The table lists 17 crystals of four elements. For each crystal it gives the formation energy, density, maximum atomic spin moment and mean nearest-neighbour distance. All values were calculated with PBEsol in VASP.

<table>
<tr><th>crystal</th><th>structure</th><th>formation energy (eV/atom)</th><th>density (g/cm³)</th><th>max. spin moment of an atom (μB)</th><th>mean nearest-neighbour distance (Å)</th></tr>
<tr><td>ZnCu2PbO4</td><td>P-3m1</td><td>-0.716</td><td>6.88</td><td>0.19</td><td>1.888</td></tr>
<tr><td>ScTiAl2O6</td><td>P-3m1</td><td>-3.173</td><td>3.99</td><td>0.85</td><td>1.905</td></tr>
<tr><td>TiFeSb2O6</td><td>Pmm2</td><td>-1.740</td><td>5.66</td><td>3.49</td><td>1.923</td></tr>
<tr><td>Hf2TaVO8</td><td>Cmm2</td><td>-3.125</td><td>8.52</td><td>1.75</td><td>1.999</td></tr>
<tr><td>BaCr2SnO6</td><td>P4/mmm</td><td>-2.004</td><td>6.68</td><td>1.95</td><td>2.062</td></tr>
<tr><td>Sr2RuBiO6</td><td>Fm-3m</td><td>-1.835</td><td>6.63</td><td>1.98</td><td>2.170</td></tr>
<tr><td>Cr4FeNiS8</td><td>F-43m</td><td>-0.624</td><td>4.35</td><td>2.58</td><td>2.205</td></tr>
<tr><td>MgCoAsCl</td><td>P3m1</td><td>-0.043</td><td>3.95</td><td>1.73</td><td>2.308</td></tr>
<tr><td>CoRuSiGe</td><td>P2_1</td><td>-0.465</td><td>8.64</td><td>0.70</td><td>2.358</td></tr>
<tr><td>BaEuNi4P4</td><td>C2/m</td><td>-0.862</td><td>6.53</td><td>6.49</td><td>2.399</td></tr>
<tr><td>TiAlInP3</td><td>P3m1</td><td>-0.328</td><td>3.50</td><td>0.65</td><td>2.410</td></tr>
<tr><td>MnFe2CoNi4</td><td>Pmmm</td><td>-0.009</td><td>8.75</td><td>3.14</td><td>2.441</td></tr>
<tr><td>MnFeCo9Pt</td><td>P3m1</td><td>0.045</td><td>10.53</td><td>2.56</td><td>2.469</td></tr>
<tr><td>MnNi9PdPt</td><td>P4mm</td><td>-0.035</td><td>10.78</td><td>3.18</td><td>2.499</td></tr>
<tr><td>Co2Cu3AgBi2</td><td>R3m</td><td>0.341</td><td>10.63</td><td>0.82</td><td>2.511</td></tr>
<tr><td>ZrMn6Al3As3</td><td>P-6m2</td><td>-0.361</td><td>6.75</td><td>1.99</td><td>2.532</td></tr>
<tr><td>KTiPCl</td><td>R3m</td><td>-1.003</td><td>2.92</td><td>0.75</td><td>2.668</td></tr>
</table>

Crystals with a higher formation energy mostly have a larger mean nearest-neighbour distance as well. This is a tendency, not a strict rule. An exception: MgCoAsCl has a formation energy of -0.043 eV/atom, above the -1.003 eV/atom of KTiPCl. Its mean nearest-neighbour distance, 2.308 Å, is smaller than the 2.668 Å of KTiPCl. The mean nearest-neighbour distance ranges from 1.888 Å to 2.668 Å. The low end is ZnCu2PbO4. The high end is KTiPCl. Some of these crystals exist only on paper. Whether all of them can be made is not shown by such calculations.